### Fermi velocity and density of states near the Fermi level across crystals of the Cu3Au type

We calculated the Fermi velocity and density of states near the Fermi level for 10 crystals of the Cu3Au type, using revPBE in FLEUR MaX-R8.1, and collected the results in the table that follows. The starting point is a set of structures relaxed with PBEsol, a different method from the one behind these results. The mean atomic mass isn't a result of the calculations. It follows directly from the formula.

| crystal | mean Fermi velocity (×10⁵ m/s) | mean atomic mass (u) | DOS within 0.2 eV of the Fermi level (states/eV per atom) |
|---|---|---|---|
| AlNi3 | 2.3 | 51 | 0.93 |
| Mn3Ge | 2.0 | 59 | 1.07 |
| Fe3Ge | 2.5 | 60 | 0.68 |
| MgAg3 | 12.7 | 87 | 0.28 |
| LiHg3 | 11.7 | 152 | 0.32 |
| AlPt3 | 3.9 | 153 | 0.66 |
| VIr3 | 4.7 | 157 | 0.55 |
| MnPt3 | 4.2 | 160 | 0.78 |
| ZnAu3 | 9.9 | 164 | 0.31 |
| Pt3Sn | 3.1 | 176 | 0.29 |

If you sort by Fermi velocity, the densities of states near the Fermi level tend to drop as you go, so a higher Fermi velocity mostly goes with a lower density of states near the Fermi level. The tendency does not hold for every pair. VIr3 has the higher Fermi velocity (4.7 ×10⁵ m/s against 3.1 ×10⁵ m/s for Pt3Sn), yet its density of states near the Fermi level of 0.55 states/eV per atom is higher than that of Pt3Sn, at 0.29 states/eV per atom. Mn3Ge comes out with the highest density of states near the Fermi level in the table, 1.07 states/eV per atom, while MgAg3 has the lowest, 0.28 states/eV per atom.